**Crystals that contain scandium: volume per atom and density**

Below are volume per atom and density of 15 crystals that contain scandium. We calculated them with SIESTA 5.4.2 at the LDA level. Note on the mass column: these values come from the formulas, not from the calculations. With LDA, calculated volumes are usually slightly below measured ones. The densities are correspondingly slightly high. Calculations of this kind do not show whether all of these crystals can be made. Some of them exist only on paper.

```
crystal	structure	mean atomic mass (u)	volume per atom (Å³)	density (g/cm³)
ScGa3O6	Cm	35.0	10.3	5.6
ScB5P6	P-62m	23.7	14.8	2.7
Sc2AlN3	C2/c	26.5	10.1	4.4
NaScZn4P4	P2/m	45.3	16.8	4.5
YSc2N3	P-3m1	36.8	11.9	5.1
Sc3AlN4	C2/m	27.2	10.3	4.4
ScNbBr2N2	Pmm2	54.3	18.9	4.8
YScInN3	P3m1	48.5	12.4	6.5
ScBN2	P4/mmm	20.9	8.9	3.9
ScIn3N4	Pm-3m	55.7	12.0	7.7
ScTiN2	P4/mmm	30.2	9.9	5.1
Sc3GaN4	P4/mmm	32.6	10.6	5.1
Sc3InN4	P-43m	38.2	14.2	4.5
Sc2InBiO6	Cm	51.0	12.2	6.9
MgScAu2	Heusler	115.8	17.5	11.0
```

A higher mean atomic mass mostly goes with a larger volume per atom here. ScGa3O6 and ScB5P6 go against this tendency. ScGa3O6 has the higher mean atomic mass (35.0 u against 23.7 u), but its volume per atom is smaller (10.3 Å³ against 14.8 Å³).